Crystals that contain tin: minimum direct gaps

The numbers in this table are calculated, not measured: minimum direct gaps for 8 crystals that contain tin, from LAK runs in VASP. Structures come from an earlier relaxation with PBEsol. For the mean atomic mass, the formula is all we need, so it isn't a result of the calculations.

```
crystal       structure  minimum direct gap (eV)  mean atomic mass (u)
SnF2           fluorite                     3.83                    52
Zn4SnSe2S3          R3m                     1.12                    63
Sn2Pb4Te3Se3         Cm                     0.64                   140
Ge3Sn3N8            P-6                     1.54                    49
ZrHfSn2O6         Fm-3m                     2.33                    60
Sr2ZrSnO6        P4/mmm                     4.22                    48
SiGe4Sn3          P-43m                     0.49                    84
Ge2SnO6            C222                     3.27                    40
```

The minimum direct gap runs from 0.49 eV for SiGe4Sn3 up to 4.22 eV for Sr2ZrSnO6. Mean atomic mass and minimum direct gap tend to move in opposite directions here: where the mean atomic mass is higher, the minimum direct gap is mostly smaller. SnF2 and Ge3Sn3N8 don't fit this. The mean atomic mass of SnF2 is higher (52 u vs. 49 u), but its minimum direct gap of 3.83 eV is larger than the 1.54 eV of Ge3Sn3N8. Mean minimum direct gap: 3.27 eV for the 3 crystals that contain oxygen, 1.52 eV for all others.